## Density, mean nearest-neighbour distance and formation energy computed for crystals of space group Amm2

The table lists 8 crystals of space group Amm2 with their density, mean nearest-neighbour distance and formation energy. Every value comes from my SevenNet-0 calculations in SevenNet.

```
crystal	density (g/cm³)	mean nearest-neighbour distance (Å)	formation energy (eV/atom)
Be3CuO4	3.8	1.6595	-2.10
MgZnSn4O10	5.5	2.0432	-1.75
BaSrZr2O6	5.5	2.2399	-3.25
Hf3Co2RuB3	11.8	2.3434	-0.70
Fe3Co7	8.8	2.4377	-0.02
Ti3MoSi8	4.5	2.4981	-0.54
ZrHfRe2Si2	12.0	2.5894	-0.77
Zn3Pt10Sn3	15.7	2.6877	-0.40
```

There is a loose tendency for crystals with a larger mean nearest-neighbour distance to have a higher density too. Compare Ti3MoSi8 with Hf3Co2RuB3. The mean nearest-neighbour distance of Ti3MoSi8 is 2.4981 Å, that of Hf3Co2RuB3 2.3434 Å, but the density of Ti3MoSi8, 4.5 g/cm³, is lower than that of Hf3Co2RuB3, 11.8 g/cm³. Zn3Pt10Sn3 comes out on top in mean nearest-neighbour distance at 2.6877 Å, while Be3CuO4 sits at the bottom with 1.6595 Å.